Below you will find 16 crystals that contain strontium, each with its volume per atom, maximum zone-centre phonon frequency without LO shift and elastic constant C12 as calculated in MACE 0.3.16 with MACE-MPA-0.

```
crystal     structure  volume per atom (Å³)  max. phonon at Γ, no LO shift (cm⁻¹)  C12 (GPa)
BaSrHfTiO6   P4_2/mmc                13.602                                 821.7      100.5
Ba2SrRuS6         R-3                26.416                                 352.5       50.7
Sr2TiZnO6      P4/mmm                12.510                                 601.0       84.5
Sr2LaTiO6       Fm-3m                15.567                                 717.3       56.4
SrCa2BiP       P4/mmm                32.286                                 266.4       25.7
Sr4Bi2O        I4/mmm                32.021                                 241.8       20.8
Sr2RuGeO6        I4/m                12.110                                 673.3       86.7
SrTiO2            R3m                16.750                                 476.8       88.8
Sr3GeSe          P3m1                35.997                                 179.8       28.3
SrMgCuP2         P3m1                21.416                                 329.6       34.5
BaSrVSnO6        P3m1                15.621                                 632.9       35.4
SrTi2SnO6      P4/mmm                12.271                                 684.4      113.7
SrTaRu2Si2       P4mm                19.779                                 330.7       65.3
Sr2TiIrS6        I4/m                21.045                                 386.7       63.4
SrCaNb2O6       Fm-3m                13.368                                 728.4       94.1
Sr3VMoO7         I4mm                13.730                                 575.3       86.0
```

As a rough guide, the crystals whose volume per atom is larger are mostly the ones whose maximum zone-centre phonon frequency without LO shift is lower. An example that does not fit is BaSrHfTiO6, whose volume per atom of 13.602 Å³ is larger than the 12.110 Å³ of Sr2RuGeO6, while its maximum zone-centre phonon frequency without LO shift, at 821.7 cm⁻¹, is higher than the 673.3 cm⁻¹ of Sr2RuGeO6.